For 16 crystals that contain oxygen, the volume per atom and density were calculated with MACE-MPA-0 using MACE, and the results are collected in the following table. The mean atomic mass in the table is not a result of the calculations but follows from the formula.

```
crystal        structure  volume per atom (Å³)  mean atomic mass (u)  density (g/cm³)
TaFePb2O6           Pmna                  13.3                  74.7            9.354
WMoO6             P4/nmm                  14.6                  47.0            5.358
Sr2SnPbO6           I4/m                  14.5                  59.7            6.818
TiGeN2O               Cc                  15.9                  32.9            3.443
BaSrCaMgSn2O8       P3m1                  15.6                  46.8            4.989
LiAlO2            P4/mmm                   7.8                  16.5            3.513
TiTaO4            P4/mmm                  10.1                  48.8            8.055
TaSn2BiO6         P4/mmm                  15.4                  72.3            7.779
Li16Ta2N8O           R-3                   9.9                  22.3            3.732
ZnMoO4              P2/c                  11.5                  37.6            5.416
In2O3               Pnma                  12.5                  55.5            7.359
LaCrTeO6            P312                  13.8                  46.1            5.559
YCrO3               R-3c                  11.5                  37.8            5.457
HfSiGe2O8           P2/m                  10.0                  40.0            6.661
HfTiV2O8              P1                  11.0                  38.0            5.748
LuSc3O6               R3                  12.3                  40.6            5.460
```

The density spans from 3.443 g/cm³ for TiGeN2O up to 9.354 g/cm³ for TaFePb2O6. On the whole, a higher mean atomic mass goes with a higher density in this table. WMoO6 and HfTiV2O8 run against this tendency: the mean atomic mass of WMoO6 is higher (47.0 u against 38.0 u), yet its density is lower (5.358 g/cm³ against 5.748 g/cm³). The lower density of WMoO6 compared with HfTiV2O8, in spite of its heavier atoms, comes from the larger space each atom takes up. With a volume per atom of 14.6 Å³ against 11.0 Å³, the volume term outweighs the mass term. Another counterexample is provided by BaSrCaMgSn2O8 and YCrO3. With 46.8 u, BaSrCaMgSn2O8 has a higher mean atomic mass than YCrO3, which has 37.8 u, but the density of BaSrCaMgSn2O8, 4.989 g/cm³, is lower than that of YCrO3, 5.457 g/cm³. Since density is mean atomic mass divided by volume per atom, heavier atoms can be offset by a larger volume. This is what happens for BaSrCaMgSn2O8, whose volume per atom is 15.6 Å³ against 11.5 Å³ for YCrO3, which makes BaSrCaMgSn2O8 the less dense crystal. Averaged over the 4 crystals that contain tantalum, the density is 7.230 g/cm³. For the remaining crystals the mean is 5.482 g/cm³.